**Calculated electron affinity, band gap and ionisation energy of films that contain oxygen**

The following table covers 8 films that contain oxygen. The electron affinity, band gap and ionisation energy given there were calculated in the unnamed plane-wave code with HSE03. All structures had first been relaxed with PBEsol, and the calculations were made on those.

```
crystal        crystal structure                    film  electron affinity (eV)  band gap (eV)  ionisation energy (eV)
MgCdO2(10-10)               R-3m                   5.4 Å                    3.29          1.341                   4.628
ZrSeO(001)                 P2_13                   5.8 Å                    3.16          2.522                   5.684
Ta2O5(010)                  Cmmm                  13.0 Å                    4.38          2.089                   6.474
Y2Si2O7(110)                C2/m                   5.4 Å                    2.02          5.049                   7.068
ScInO3(11-20)                R3c                   5.4 Å                    4.14          3.160                   7.302
TiO2(110)                      –  10 Å, O at the surface                    5.72          2.647                   8.365
ZrTiO4(100)               Pmn2_1                   3.9 Å                    2.85          5.659                   8.511
SiGeO4(010)                 Cmmm                  15.3 Å                    4.89          3.812                   8.697
```

In the table, SiGeO4(010) has the highest ionisation energy and MgCdO2(10-10) the lowest ionisation energy, with values of 8.697 eV and 4.628 eV respectively. There is a general tendency for the band gap to be larger where the ionisation energy is higher. An exception can be seen in TiO2(110), whose ionisation energy (8.365 eV) is higher than that of Y2Si2O7(110) (7.068 eV), while its band gap (2.647 eV) is smaller than that of Y2Si2O7(110) (5.049 eV).